Using VASP at the r2SCAN+D3(BJ) level, the density, mean nearest-neighbour distance and band gap were worked out for 10 crystals that contain scandium, as the table shows. The average atomic mass came from the formula alone, not from the calculations.

| crystal | mean atomic mass (u) | density (g/cm³) | mean nearest-neighbour distance (Å) | band gap (eV) |
|---|---|---|---|---|
| ScB3N4 (C2/m) | 17 | 2.8 | 1.5389 | 0.000 |
| Sc4Sb3AsTe4Se8 (R3m) | 88 | 5.5 | 2.7410 | 0.703 |
| Mg2Sc2Te2S3 (P-3m1) | 54 | 3.5 | 2.5500 | 1.863 |
| Sc2Sb2Te3Se3 (Pm) | 95 | 5.6 | 2.7453 | 0.496 |
| ScB3N4 (Imm2) | 17 | 2.6 | 1.5173 | 0.000 |
| ScB7N8 (Cm) | 15 | 2.6 | 1.4723 | 1.429 |
| Sc3SbTe4Se2 (Pm) | 92 | 5.4 | 2.7921 | 0.817 |
| ScHO2 (P6_3/mmc) | 19 | 3.2 | 1.4348 | 4.220 |
| ScIn2Bi2As (P-6m2) | 128 | 6.1 | 2.7370 | 0.000 |
| ScAlCl6 (R3) | 36 | 2.5 | 2.3459 | 4.227 |

Where the density was higher, the mean atomic mass was usually higher too. The tendency did not hold for ScB3N4 (C2/m) and ScAlCl6. Although ScB3N4 (C2/m) had the higher density, 2.8 g/cm³ against 2.5 g/cm³, its mean atomic mass was lower (17 u against 36 u). At first sight ScAlCl6 might have been expected to be the denser material, since its atoms were heavier. Each of them, however, occupied 23.760 Å³ against 9.971 Å³ in ScB3N4 (C2/m). With density equal to mean atomic mass over volume per atom, that tipped the balance toward ScB3N4 (C2/m).